For 16 point defects in crystals that contain oxygen, I give the outward shift of the neighbours and gap between filled and empty levels below. These are calculated values, obtained with PBE as implemented in the unnamed plane-wave code.

```
crystal,crystal structure,defect,mean outward shift of neighbours (Å),gap between filled and empty levels (eV)
ScAlIn2O4,P-3m1,"In-on-Sc antisite, cell of 32 atoms",0.07,0.0
Sc3GaO6,R-3,"Sc vacancy (site 2 of 2), cell of 39 atoms",0.22,0.0
SrMoO4,I4_1/a,"Sr vacancy, cell of 23 atoms",0.12,0.0
ScInO3,P6_3/mmc,"In vacancy, cell of 29 atoms",1.20,0.0
Sr3LiSbO6,R-3c,"Sr vacancy, cell of 43 atoms",0.15,0.0
HfTiO4,Cm,"Hf vacancy (site 2 of 2), cell of 35 atoms",0.10,0.0
SrCdAg4O4,C2,"Ag vacancy (site 2 of 2), cell of 29 atoms",-0.05,0.0
TiVP4O14,P1,"V-on-P antisite (site 2 of 4), cell of 40 atoms",0.16,0.2
Zn3CdO4,Cm,"O vacancy (site 5 of 8), cell of 31 atoms",-0.15,0.5
MnZnO2,P1,"O vacancy (site 3 of 4), cell of 31 atoms",-0.20,0.8
InGaZnO4,R3m,"O vacancy (next to 3 Ga), cell of 27 atoms",-0.08,1.3
SrWO4,I4_1/a,"W vacancy, cell of 23 atoms",-0.48,1.5
AlGa3O6,R3,"O vacancy (site 1 of 2), cell of 39 atoms",-0.09,2.5
Si3GeO8,Cmmm,"O vacancy (site 3 of 3), cell of 47 atoms",0.02,2.6
Li4SiO4,P-1,"O vacancy (site 3 of 4), cell of 53 atoms",-0.15,3.1
SiO2,Imma,"O vacancy (site 1 of 3), cell of 35 atoms",-0.35,5.2
```

The largest outward shift of the neighbours in the table belongs to the In vacancy in ScInO3, at 1.20 Å, and the smallest to the W vacancy in SrWO4, at −0.48 Å. As a rule, the outward shift of the neighbours is smaller where the gap between filled and empty levels is larger, with some exceptions. The O vacancy in Si3GeO8 and the O vacancy in Zn3CdO4 do not fit the tendency. With 2.6 eV against 0.5 eV, the O vacancy in Si3GeO8 has the larger gap between filled and empty levels, while its outward shift of the neighbours of 0.02 Å is larger than the −0.15 Å of the O vacancy in Zn3CdO4. For the 3 entries that contain scandium, the mean outward shift of the neighbours comes to 0.50 Å. For the others it is −0.08 Å.